For 17 crystals of three elements, the minimum direct gap, volume per atom and maximum zone-centre phonon frequency without LO shift come from calculations with r2SCAN in VASP. The table collects them.

```
crystal          structure  minimum direct gap (eV)  volume per atom (Å³)  max. phonon at Γ, no LO shift (cm⁻¹)
MgSiN2               I-42d                    4.274                10.541                                887.26
Sc2GaN3             I4/mmm                    0.906                10.898                                674.14
MgHfN2            I4_1/amd                    1.246                11.062                                584.40
ZrGeO4                Cmmm                    1.930                11.169                                815.96
KMgF3     cubic perovskite                    8.659                12.523                                484.79
AlB3P4                Amm2                    0.871                13.858                                747.41
HfPbO3    cubic perovskite                    2.929                13.885                                569.29
AlBP2                  R3m                    1.834                15.996                                712.34
CsCaF3    cubic perovskite                    8.006                18.485                                384.97
CsBrO3                 R3m                    4.481                20.070                                796.16
Al5GaP6              P-4m2                    1.902                20.446                                491.20
Cd2SeS               P-6m2                    0.709                21.992                                219.42
Ag2BrCl             P4/mmm                    3.370                22.765                                157.96
InTlS2              I4/mcm                    1.243                26.127                                336.66
Cd4TeSe3              P3m1                    0.551                30.447                                194.49
Al2InSb3             I-4m2                    1.230                31.314                                328.75
Sn2PbTe3             P-3m1                    0.441                33.172                                130.85
```

As a tendency, the volume per atom is smaller in crystals whose maximum zone-centre phonon frequency without LO shift is higher. Compare CsBrO3 with KMgF3. The maximum zone-centre phonon frequency without LO shift is 796.16 cm⁻¹ for CsBrO3 and 484.79 cm⁻¹ for KMgF3. The volume per atom is 20.070 Å³ for CsBrO3 and 12.523 Å³ for KMgF3, so it is larger for the crystal with the higher maximum zone-centre phonon frequency without LO shift.

AlB3P4 and MgHfN2 also break the trend. AlB3P4 has the higher maximum zone-centre phonon frequency without LO shift (747.41 cm⁻¹ against 584.40 cm⁻¹), but its volume per atom is larger (13.858 Å³ against 11.062 Å³). Of all crystals in the table, MgSiN2 has the highest maximum zone-centre phonon frequency without LO shift and Sn2PbTe3 the lowest. The 3 crystals that contain oxygen have a mean maximum zone-centre phonon frequency without LO shift of 727.14 cm⁻¹. The others have a mean of 452.47 cm⁻¹.